## Computed density of states near the Fermi level, lattice parameter a and electron mean free path at 300 K across crystals with the Heusler structure

For 13 crystals with the Heusler structure, the density of states near the Fermi level, lattice parameter a and electron mean free path at 300 K shown below come from calculations with r2SCAN, run in the unnamed plane-wave code.

| crystal | DOS within 0.2 eV of the Fermi level (states/eV per atom) | a (Å) | electron mean free path at 300 K (nm) |
|---|---|---|---|
| MgScAu2 | 0.476 | 6.650 | 7.5 |
| YInCu2 | 0.319 | 6.596 | 9.1 |
| TaNb2W | 1.015 | 6.523 | 5.3 |
| TiTaW2 | 1.139 | 6.396 | 4.4 |
| TaWMo2 | 0.436 | 6.371 | 18.5 |
| MgScCu2 | 0.605 | 6.347 | 7.0 |
| Ti2CuMo | 0.764 | 6.196 | 5.6 |
| IrWGe2 | 0.552 | 6.155 | 3.9 |
| Ti2NiMo | 0.484 | 6.126 | 13.2 |
| AlGaRu2 | 0.794 | 5.980 | 7.0 |
| Al2CuIr | 0.345 | 5.972 | 9.8 |
| Al2RhRu | 0.254 | 5.951 | 42.0 |
| AlGaCo2 | 0.489 | 5.665 | 52.8 |

By and large, the higher the density of states near the Fermi level, the shorter the electron mean free path at 300 K. The tendency has exceptions, among them AlGaCo2 and YInCu2. Although the density of states near the Fermi level of AlGaCo2 is higher, at 0.489 states/eV per atom against 0.319 states/eV per atom, its electron mean free path at 300 K is longer: 52.8 nm against 9.1 nm.